### Calculated surface energy and work function of films with (100) faces

Using PBE in GPAW, we obtained the surface energy and work function of 19 films with (100) faces. The table shows them.

```
crystal         crystal structure    film  surface energy (J/m²)  work function (eV)
Ga3SbS4(100)               I4/mmm   8.2 Å                  0.158                 4.3
Ga2InBi3(100)               I-4m2   7.0 Å                  0.312                 4.2
SrAuSi3(100)                 I4mm   8.9 Å                  0.681                 3.7
BaNiCuAs2(100)              I-4m2   6.3 Å                  0.736                 3.6
ZrInCuBi(100)              P4/nmm   6.3 Å                  0.861                 4.0
NiPtGe2(100)               Pmn2_1   3.7 Å                  0.888                 4.9
Al6Cu(100)                   C2/m  13.3 Å                  0.984                 4.3
Pd4S(100)                 P-42_1c   7.8 Å                  1.164                 4.9
HfGaNi2As(100)               I4mm   7.6 Å                  1.191                 3.9
CoNiSi4(100)                 C2/m  18.6 Å                  1.249                 4.9
NbWO4(100)                   Cmmm   7.0 Å                  1.258                 5.1
AlCu(100)                    C2/m   6.0 Å                  1.341                 4.3
YCoCuP2(100)                I-4m2   5.8 Å                  1.437                 4.1
ScBN2(100)                   C2/m  10.1 Å                  1.558                 4.7
HfAl3(100)                 I4/mmm   6.0 Å                  1.708                 4.3
Nb2GeSe(100)                 Imm2   6.9 Å                  1.768                 4.3
CoNiPt(100)                  Imm2   5.3 Å                  2.103                 4.7
TaNbN2(100)                  Imm2   5.9 Å                  2.915                 4.2
TaMo(100)                    Cmmm   6.5 Å                  3.313                 3.9
```

The surface energy is highest for TaMo(100), at 3.313 J/m², and lowest for Ga3SbS4(100), at 0.158 J/m². No clear trend connects the surface energy with the work function in this set. For the 3 crystals that contain gallium, the surface energy averages 0.554 J/m². The remaining crystals average 1.498 J/m².